# Crystals of space group P2/m: bulk modulus, maximum zone-centre phonon frequency without LO shift and Young's modulus

The table below gives the bulk modulus, maximum zone-centre phonon frequency without LO shift and Young's modulus of 12 crystals of space group P2/m, calculated with PET-OMat-S in UPET 0.3.1.

\begin{tabular}{lrrr}
\hline
crystal & bulk modulus (GPa) & max. phonon at Γ, no LO shift (cm⁻¹) & Young's modulus (GPa) \\
\hline
BaSrCd4Sb4 & 36 & 128.5 & 40 \\
BaMgCd4Sb4 & 36 & 146.7 & 29 \\
Co2CuAg3 & 111 & 211.4 & 79 \\
Fe3CoPt8 & 187 & 217.8 & 229 \\
Mn4Fe3Pd3Pt2 & 108 & 241.4 & 151 \\
Fe2NiPt & 165 & 264.2 & 213 \\
TiTaAl4 & 120 & 348.5 & 181 \\
Hf4Si3Ge & 118 & 354.2 & 108 \\
W3MoSi8 & 211 & 428.6 & 381 \\
Hf5TaN6 & 268 & 530.9 & 326 \\
TiNb2N3 & 270 & 546.6 & 256 \\
Sc2AlGa3N6 & 192 & 692.0 & 275 \\
\hline
\end{tabular}

Of the crystals listed, Sc2AlGa3N6 has the highest maximum zone-centre phonon frequency without LO shift, at 692.0 cm⁻¹, and BaSrCd4Sb4 the lowest maximum zone-centre phonon frequency without LO shift, at 128.5 cm⁻¹. Crystals with a higher bulk modulus tend, on the whole, to have a higher maximum zone-centre phonon frequency without LO shift as well. An exception is Fe3CoPt8 compared with Hf4Si3Ge: although the bulk modulus of Fe3CoPt8 is higher (187 GPa against 118 GPa), its maximum zone-centre phonon frequency without LO shift is lower (217.8 cm⁻¹ against 354.2 cm⁻¹). If the table is divided according to whether the crystals contain nitrogen, the 3 that do have a mean maximum zone-centre phonon frequency without LO shift of 589.8 cm⁻¹ and the rest 260.1 cm⁻¹.